Calculations with PBE in CP2K give the ionisation energy, surface energy, band gap and electron affinity of the 11 films with (010) faces that contain arsenic listed in the table below.

\begin{tabular}{lrrrrrr}
\hline
crystal & crystal structure & film & ionisation energy (eV) & surface energy (J/m²) & band gap (eV) & electron affinity (eV) \\
\hline
In3Sb2As(010) & Imm2 & 13.5 Å & 4.544 & 0.347 & 0.230 & 4.3 \\
In3SbAsP(010) & Imm2 & 6.6 Å & 4.632 & 0.453 & 0.290 & 4.3 \\
AlIn4As5(010) & Cm & 8.6 Å & 5.025 & 0.469 & 0.989 & 4.0 \\
Al4SbAs3(010) & Cm & 4.1 Å & 5.614 & 0.517 & 1.825 & 3.8 \\
Ga5InAs6(010) & Cm & 12.4 Å & 4.891 & 0.534 & 0.764 & 4.1 \\
Al2In3As4P(010) & Cm & 8.4 Å & 5.103 & 0.550 & 1.310 & 3.8 \\
AlGa2SbAs2(010) & Imm2 & 18.8 Å & 4.580 & 0.558 & 0.584 & 4.0 \\
Ga3As2P(010) & Imm2 & 11.8 Å & 4.839 & 0.576 & 1.034 & 3.8 \\
ZnSnAsP(010) & Cc & 12.3 Å & 4.965 & 0.590 & 0.581 & 4.4 \\
AlGa4As5(010) & Cm & 6.1 Å & 4.950 & 0.640 & 0.365 & 4.6 \\
Al3AsP2(010) & Imm2 & 11.8 Å & 5.663 & 0.923 & 1.091 & 4.6 \\
\hline
\end{tabular}

Of all the crystals in the table, Al3AsP2(010) has the highest ionisation energy, 5.663 eV, and In3Sb2As(010) the lowest, 4.544 eV. Crystals with a larger band gap tend to have a higher ionisation energy as well, though the rule is not without exceptions. The tendency does not hold for Ga3As2P(010) and ZnSnAsP(010). Here the crystal with the larger band gap, Ga3As2P(010) (1.034 eV against 0.581 eV), has the lower ionisation energy: 4.839 eV against 4.965 eV. If we separate the 6 crystals that contain aluminium from the rest, the mean ionisation energy is 5.156 eV in the first group and 4.774 eV in the second.